Here you find 13 crystals of space group P3m1. For each of them, the mean nearest-neighbour distance, transverse speed of sound and Young's modulus were calculated with PET-OMAD-S in UPET 0.3.1, and the table shows the results.

```
crystal,mean nearest-neighbour distance (Å),transverse speed of sound (km/s),Young's modulus (GPa)
Hf2TiCN2,2.19,3.88,410.06
Ti2MoCN2,2.10,4.61,360.24
ZrTiNbN3,2.17,4.26,337.16
Ti5NbAl2C4,2.23,4.90,276.38
TaWMoAs3,2.55,2.90,252.10
TiMoSiGe,2.55,3.16,174.24
Si4GeC,2.16,4.22,144.57
GaAlAs2,2.45,2.82,90.91
Al3SbAs2,2.49,2.89,82.97
AuPdSnSb,2.75,1.59,73.90
Al2InSb3,2.69,2.29,63.74
In4SbAs3,2.66,1.97,56.78
CdHg3TeS3,2.56,1.34,35.72
```

Crystals with a higher transverse speed of sound tend to have a smaller mean nearest-neighbour distance. Ti5NbAl2C4 and Si4GeC go against this tendency. The transverse speed of sound is 4.90 km/s for Ti5NbAl2C4 and 4.22 km/s for Si4GeC, so it is higher for Ti5NbAl2C4, but the mean nearest-neighbour distance of Ti5NbAl2C4 is larger: 2.23 Å compared with 2.16 Å. The mean nearest-neighbour distance ranges from 2.10 Å for Ti2MoCN2 to 2.75 Å for AuPdSnSb.